Crystals of space group R3 that contain oxygen: effective electron mass and band gap

Given below are effective electron mass and band gap of 12 crystals of space group R3 that contain oxygen, as calculated with LDA using ABINIT 10.8.3. The mean atomic mass is not a calculated result. It follows from the formula.

```
crystal    electron mass (mₑ)  mean atomic mass (u)  band gap (eV)
NaLiTaVO6               2.204                  35.8           2.23
Na2TaVO6                1.435                  37.4           1.85
MgTiBi2O6               0.849                  58.6           2.60
Na2TaNbO6               0.623                  41.6           2.74
GaIn2BiO6               0.566                  60.4           1.70
Mg2SiGeO6               0.437                  24.5           5.03
MgZnSi2O6               0.406                  24.2           4.91
Al3InO6                 0.399                  29.2           3.94
MgZnGe2O6               0.299                  33.1           3.21
MgCdGe2O6               0.279                  37.8           2.76
MgZnSn2O6               0.257                  42.3           2.21
AlIn3O6                 0.227                  46.7           1.97
```

Of all entries, NaLiTaVO6 has the largest effective electron mass (2.204 mₑ) and AlIn3O6 the smallest (0.227 mₑ). In this table, the effective electron mass does not follow the band gap in any clear way. The mean effective electron mass is 1.421 mₑ for the 3 crystals that contain tantalum and 0.413 mₑ for all others. NaLiTaVO6 and MgZnSn2O6 have nearly the same band gap (2.23 eV and 2.21 eV), but their effective electron mass differs clearly: 2.204 mₑ against 0.257 mₑ.